**Crystals of space group Fm-3m and their density and elastic constant C44**

The following table contains calculated values: the density and elastic constant C44 of 9 crystals of space group Fm-3m, obtained with PET-OMat-S in UPET.

| crystal | density (g/cm³) | C44 (GPa) |
|---|---|---|
| Cs2PtCl6 | 3.78 | 7.52 |
| Li3Cd | 3.03 | 16.35 |
| MnZnF6 | 3.35 | 20.04 |
| Sr2CrFeSe6 | 5.21 | 3.61 |
| Ba2YNbO6 | 5.88 | 66.10 |
| La2MnFeO6 | 6.65 | 86.70 |
| Ba2TaAlO6 | 7.36 | 123.75 |
| Rb2WBr6 | 4.37 | 5.85 |
| Co7Pt | 10.86 | 135.67 |

A tendency can be seen in the table: a higher density mostly comes with a higher elastic constant C44. Sr2CrFeSe6 and Li3Cd form an exception: with density values of 5.21 g/cm³ and 3.03 g/cm³, the elastic constant C44 of Sr2CrFeSe6 (3.61 GPa) is lower than that of Li3Cd (16.35 GPa).